Survey of change in volume per atom, distance to the site's neighbours, maximum gap near the Fermi level and substitution energy across chlorine-doped crystals

The table below lists the change in volume per atom, distance to the site's neighbours, maximum gap near the Fermi level and substitution energy of 14 chlorine-doped crystals, calculated with PBEsol in GPAW 26.7.0.

| crystal | crystal structure | defect | change in volume (%) | mean distance to neighbours (Å) | max. gap near the Fermi level (eV) | substitution energy (eV) |
|---|---|---|---|---|---|---|
| CaCrF4 | I4/mcm | Cl-doped, cell of 24 atoms | 4.8 | 2.248 | 1.2 | 2.662 |
| BeSe | zinc blende | Cl-doped, cell of 54 atoms | -0.3 | 2.338 | 2.5 | 1.570 |
| SiC | wurtzite | Cl-doped, cell of 36 atoms | 3.5 | 2.402 | 1.7 | 6.035 |
| MgZn5O6 | P3m1 | Cl-doped, cell of 36 atoms | 3.9 | 2.418 | 0.7 | 2.277 |
| SiGeS4 | I-4 | Cl-doped, cell of 30 atoms | 2.3 | 2.469 | 1.0 | 0.391 |
| SrLi4Se2Br2 | P4/mmm | Cl-doped, cell of 36 atoms | 0.0 | 2.474 | 2.7 | 0.396 |
| ZnSe | Imm2 | Cl-doped, −0.75% biaxial strain in the (110) plane, cell of 32 atoms | 1.1 | 2.555 | 1.1 | 1.255 |
| Sn2SeS3 | Imm2 | Cl-doped, cell of 24 atoms | -0.6 | 2.770 | 0.5 | -0.702 |
| CdSe | zinc blende | Cl-doped, cell of 32 atoms | 1.2 | 2.780 | 0.5 | 0.270 |
| Mn2SeS | R-3m | Cl-doped, cell of 28 atoms | -0.8 | 2.803 | 0.5 | -0.057 |
| Ba3Sr3P4O16 | C2/m | Cl-doped, cell of 26 atoms | 13.4 | 2.810 | 1.8 | 4.512 |
| MnSe | R-3m | Cl-doped, cell of 28 atoms | -0.6 | 2.811 | 0.5 | 0.151 |
| Ga7Te10 | R32 | Cl-doped, cell of 34 atoms | -0.5 | 2.855 | 0.7 | -0.365 |
| Na6ZnSe4 | P6_3mc | Cl-doped, cell of 44 atoms | 1.3 | 2.884 | 1.6 | 0.262 |

A positive relation between substitution energy and change in volume per atom is apparent. Crystals whose substitution energy is higher generally have a larger change in volume per atom, though not in every case. An exception is Cl-doped BeSe. Its substitution energy (1.570 eV) is higher than that of Cl-doped Na6ZnSe4 (0.262 eV), yet its change in volume per atom, -0.3 %, is smaller than the 1.3 % of Cl-doped Na6ZnSe4. Cl-doped Ba3Sr3P4O16 shows the largest change in volume per atom in the set, 13.4 %, while the smallest change in volume per atom, -0.8 %, is found for Cl-doped Mn2SeS. The 8 crystals that contain selenium have a mean change in volume per atom of 0.2 %, compared with 4.6 % for the remaining ones.

The defects are neutral, and their energies refer to atoms exchanged with the pure elements.